Calculated effective electron mass, minimum optical phonon frequency and bulk modulus for crystals that contain aluminium

Here are 8 crystals that contain aluminium. The columns show effective electron mass, minimum optical phonon frequency and bulk modulus. These are calculated values. The method is PBE+D4, and the program is CP2K 2026.2.

| crystal | structure | electron mass (mₑ) | min. optical phonon at Γ (cm⁻¹) | bulk modulus (GPa) |
|---|---|---|---|---|
| Al2SeS | P-6m2 | 0.8 | 27.48 | 35.03 |
| Al3SbAsP | Cm | 0.3 | 75.78 | 69.56 |
| Al4TeSe2S | P3m1 | 0.4 | 22.68 | 32.80 |
| Al2SbAs | P-4m2 | 0.2 | 75.46 | 62.28 |
| AlIn2AsP2 | P3m1 | 0.1 | 43.33 | 67.14 |
| Al3InSb2As2 | Amm2 | 0.1 | 34.06 | 58.12 |
| Al2SbAs | P3m1 | 0.1 | 54.24 | 60.85 |
| Al2PN | Pmc2_1 | 0.2 | 135.32 | 126.91 |

The bulk modulus and the minimum optical phonon frequency tend to rise together. A higher bulk modulus usually comes with a higher minimum optical phonon frequency. Some crystals may not follow. Not every pair fits. AlIn2AsP2 has the higher bulk modulus, 67.14 GPa compared with 62.28 GPa for Al2SbAs (P-4m2). Its minimum optical phonon frequency, 43.33 cm⁻¹, is lower than the 75.46 cm⁻¹ of Al2SbAs (P-4m2). Group the crystals by whether they contain phosphorus. The 3 that do average 87.87 GPa in bulk modulus. The others average 49.82 GPa.